Calculations with SevenNet-l3i5 in SevenNet 0.13.0 were performed for 15 crystals of three elements, and the resulting minimum optical phonon frequency and formation energy are collected in the table below.

| crystal | structure | min. optical phonon at Γ (cm⁻¹) | formation energy (eV/atom) |
|---|---|---|---|
| SnC2O6 | C222 | -182.51 | -0.855 |
| ZrNbO4 | P2_12_12 | -133.96 | -2.807 |
| SiGeO4 | F-43m | -123.20 | -2.141 |
| GaInSe2 | I222 | -60.07 | -0.440 |
| Cr2MoSn6 | C222 | -41.76 | 0.333 |
| Cu3Ag2Se4 | P-43m | -41.27 | 0.012 |
| Ti6PdIr | P-6m2 | 12.15 | -0.410 |
| HfTi2O6 | C222 | 17.78 | -3.099 |
| Hg4SeS3 | P3m1 | 19.94 | -0.150 |
| Ta2Al3Pt | P6_3/mmc | 61.84 | -0.589 |
| TaMoC2 | Pmm2 | 80.79 | -0.173 |
| ZnNiSn2 | P-3m1 | 88.40 | -0.180 |
| Ti4PtSi3 | Pm | 93.33 | -0.818 |
| MgZn2O3 | I-4m2 | 117.74 | -1.828 |
| TaNbC2 | P4/mmm | 121.79 | -0.580 |

The minimum optical phonon frequency and the formation energy do not appear to be related in any clear way here. A mean minimum optical phonon frequency of 88.14 cm⁻¹ is found for the 3 crystals that contain tantalum, compared with -19.45 cm⁻¹ for the rest. Frequencies given with a negative sign are imaginary. A structure for which such a frequency is found is not stable in this form.